A look at crystals of space group Cm that contain carbon through their band gap and formation energy

Using SIESTA 5.4.2 and the PBE method, we computed the band gap and formation energy for 8 crystals of space group Cm that contain carbon, and the table gathers them in one place. Unlike the other columns, the mean atomic mass requires no calculation of the crystal. The formula alone fixes it. It is well known that PBE tends to give band gaps below the measured values.

| crystal | band gap (eV) | mean atomic mass (u) | formation energy (eV/atom) |
|---|---|---|---|
| Nb3W3C5 | 0.000 | 80.94 | -0.3016 |
| Hf2Nb3CN4 | 0.000 | 70.37 | -1.3684 |
| Si3Pb2C5 | 0.779 | 55.87 | 0.5950 |
| Si5SnPbC5 | 0.000 | 43.87 | 0.4209 |
| Si3Sn2C5 | 1.037 | 38.17 | 0.2796 |
| Si11Ge3C2 | 0.000 | 34.43 | 0.2311 |
| Si4SnC5 | 1.013 | 29.11 | 0.0173 |
| Si3Ge2C5 | 1.471 | 28.96 | 0.0421 |

Along Si3Ge2C5 1.471 eV, Si3Sn2C5 1.037 eV, Si3Pb2C5 0.779 eV, which differ only in one element taken from successive rows of the same group, the band gap decreases throughout. There is a general tendency in the table for a higher mean atomic mass to go along with a smaller band gap. The tendency does not hold everywhere. Compared with Si11Ge3C2, Si3Pb2C5 has a higher mean atomic mass (55.87 u against 34.43 u) but a larger band gap (0.779 eV against 0.000 eV).